The table below gives the volume per atom and density of 11 crystals of two elements, calculated with LDA in SIESTA 5.4.2. Of the quantities tabulated, only the mean atomic mass is obtained from the formula rather than calculated.

```
crystal	structure	volume per atom (Å³)	density (g/cm³)	mean atomic mass (u)
AuSn4	Ccce	24.6	9.1	134.4
CdS	WC type	19.8	6.1	72.2
Zr2Ta	P3m1	19.8	10.2	121.1
NbW	Amm2	16.2	14.2	138.4
NbAl5	P-3m1	16.2	3.9	38.0
FeSe2	Pnnm	15.9	7.4	71.3
Al5Mo	R-3c	14.8	4.3	38.5
ReO3	ReO3 type	12.9	7.5	58.6
AlCu	WC type	12.8	5.9	45.3
Li2Pt	P6_3/mmc	12.5	9.3	69.7
AlNi	NiAs type	11.8	6.0	42.8
```

At 14.2 g/cm³, the density of NbW exceeds that of every other entry, and at 3.9 g/cm³, the density of NbAl5 is below all the rest. Crystals with a higher mean atomic mass tend, on the whole, to have a higher density as well. An exception is CdS compared with ReO3: although the mean atomic mass of CdS is higher (72.2 u against 58.6 u), its density is lower (6.1 g/cm³ against 7.5 g/cm³). Although its atoms are heavier, CdS is the less dense of the two because they take up more room, 19.8 Å³ per atom against 12.9 Å³ for ReO3.